The table lists mean nearest-neighbour distance, density and Young's modulus for 17 crystals of space group P-1, calculated with SevenNet-l3i5 in SevenNet.

```
crystal      mean nearest-neighbour distance (Å)  density (g/cm³)  Young's modulus (GPa)
YSc2In2N5                                   2.29              6.2                 224.88
ZrHfGe2O8                                   1.94              6.6                 256.32
Sr3Cu2PbO6                                  2.15              6.4                 114.77
NaLiCu2O4                                   1.95              4.2                  81.35
ScTaO4                                      1.99              7.1                 208.29
Hf2TiVO8                                    1.98              7.0                 237.38
V2ZnP4O14                                   1.60              3.3                  71.03
LiAuS2                                      2.40              5.2                  17.61
HfTi2VO8                                    1.97              5.7                 240.77
La2FeSiO6                                   1.96              6.5                 101.43
Zr4TaNbW2C8                                 2.25              9.6                 376.40
Zr2HfSnO8                                   2.10              6.5                 223.32
Hf2SiSnO8                                   1.92              7.7                 265.47
Zr7P4O8                                     2.21              4.8                 113.58
YScIn2N4                                    2.30              6.6                 217.27
LiNbH3O                                     1.89              3.1                  61.46
ZrHfSn2O8                                   2.09              6.8                 219.36
```

As a rule, the entries with higher Young's moduli also show higher densities. Counterexample: HfTi2VO8, Young's modulus 240.77 GPa, density 5.7 g/cm³, against ScTaO4, Young's modulus 208.29 GPa, density 7.1 g/cm³. The Young's modulus is higher for HfTi2VO8, the density lower. Of all entries, Zr4TaNbW2C8 reaches the highest density (9.6 g/cm³), while LiNbH3O has the lowest (3.1 g/cm³). 3 entries contain lithium. Their density averages 4.2 g/cm³, compared with 6.5 g/cm³ for the others.